A table of gap between filled and empty levels and maximum atomic spin moment for point defects in crystals that contain magnesium

Collected here are 12 point defects in crystals that contain magnesium together with their gap between filled and empty levels and maximum atomic spin moment, as calculated in SIESTA 5.4.2 with WC. The calculations use crystal structures that had already been relaxed with another method, r2SCAN.

| crystal | crystal structure | defect | gap between filled and empty levels (eV) | max. spin moment of an atom (μB) |
|---|---|---|---|---|
| Mg2ZnHgO4 | Amm2 | Mg vacancy, cell of 31 atoms | 0.00 | 0.341 |
| MgSiO3 | R-3 | In-doped, cell of 40 atoms | 0.00 | 0.101 |
| Mg6ZnCdO8 | P2/m | Mg vacancy (site 4 of 4), cell of 31 atoms | 0.00 | 0.245 |
| MgTe | wurtzite | Ti-doped, cell of 48 atoms | 0.72 | 1.767 |
| MgZnSn4O10 | Amm2 | 10% N | 0.34 | 0.649 |
| Mg2CdSe3 | Cc | P-doped, cell of 36 atoms | 0.18 | 0.529 |
| MgSe | wurtzite | P-doped, cell of 48 atoms | 0.34 | 0.612 |
| Mg2SiO4 | P-3m1 | Ga-doped, cell of 42 atoms | 0.02 | 0.179 |
| Mg2Si | antifluorite | Si vacancy, cell of 47 atoms | 0.00 | 0.000 |
| Mg2Zn3O5 | Imm2 | 10% N | 0.00 | 0.728 |
| MgO2 | Pa-3 | Li-doped, cell of 48 atoms | 0.00 | 0.075 |
| MgZn2CdO4 | Pm | 6.25% N | 0.36 | 0.574 |

On the whole, the maximum atomic spin moment is larger where the gap between filled and empty levels is larger, although the rule is not strict. P-doped Mg2CdSe3 and Mg2Zn3O5 with 10% N provide a counterexample. The gap between filled and empty levels of P-doped Mg2CdSe3 is larger (0.18 eV against 0.00 eV), but the maximum atomic spin moment of P-doped Mg2CdSe3 is smaller (0.529 μB against 0.728 μB). Ga-doped Mg2SiO4 and the Mg vacancy in Mg2ZnHgO4 likewise break the trend: Ga-doped Mg2SiO4 has the larger gap between filled and empty levels (0.02 eV against 0.00 eV), yet its maximum atomic spin moment of 0.179 μB is smaller than the 0.341 μB found for the Mg vacancy in Mg2ZnHgO4. A mean maximum atomic spin moment of 0.093 μB belongs to the 3 crystals that contain silicon, and one of 0.613 μB to all the others. Of the crystals in the table, Ti-doped MgTe has the largest maximum atomic spin moment, at 1.767 μB, while the Si vacancy in Mg2Si has the smallest, at 0.000 μB.